For 6 crystals that contain tin I computed the minimum optical phonon frequency, elastic constant C12, mean nearest-neighbour distance and elastic constant C11 with PBE in GPAW 26.7.0. The table gives the results.

```
crystal            min. optical phonon at Γ (cm⁻¹)  C12 (GPa)  mean nearest-neighbour distance (Å)  C11 (GPa)
SiSn (P-3m1)                                    49       38.8                               2.5661      68.89
ZnSnAs2 (I-42d)                                 61       40.4                               2.5354      80.63
Si7Sn (P-43m)                                   97       51.4                               2.4149     133.11
Sn3N4 (I-43d)                                   78       69.3                               2.0704     109.33
Ni2AgSn (Heusler)                              138      130.9                               2.6783     146.00
SnO2 (P4_2/mnm)                                111      143.8                               2.0844     214.64
```

The elastic constant C11 ranges from 68.89 GPa for SiSn to 214.64 GPa for SnO2. Broadly, the elastic constant C11 rises with the minimum optical phonon frequency across the table, though not in every case. An exception to this tendency: Ni2AgSn has a minimum optical phonon frequency of 138 cm⁻¹, above the 111 cm⁻¹ of SnO2, but its elastic constant C11 (146.00 GPa) is lower than that of SnO2 (214.64 GPa).